# Calculated effective electron mass and bulk modulus for crystals of three elements

Listed below are the effective electron mass and bulk modulus of 8 crystals of three elements. All values were calculated with PBEsol using GPAW.

```
crystal   structure  electron mass (mₑ)  bulk modulus (GPa)
GaCuTe2       I-42d                0.04               57.05
Li2NiH4      I4/mmm                0.41               38.31
CuAg3I4       P-43m                0.15               39.57
Li3NbTe4      P-43m                1.24                7.84
Li2CdCl4     spinel                0.40               34.49
AlGa2As3     Cmc2_1                0.06               71.32
MgHgS2         P3m1                0.12               58.47
SiPbC2         P3m1                0.12              146.16
```

- The effective electron mass mostly decreases as the bulk modulus increases.
- SiPbC2 does not follow this tendency. Compared with GaCuTe2, it has the higher bulk modulus (146.16 GPa against 57.05 GPa), but the larger effective electron mass (0.12 mₑ against 0.04 mₑ).
- The mean effective electron mass is 0.68 mₑ for the 3 crystals that contain lithium and 0.10 mₑ for all others in the table.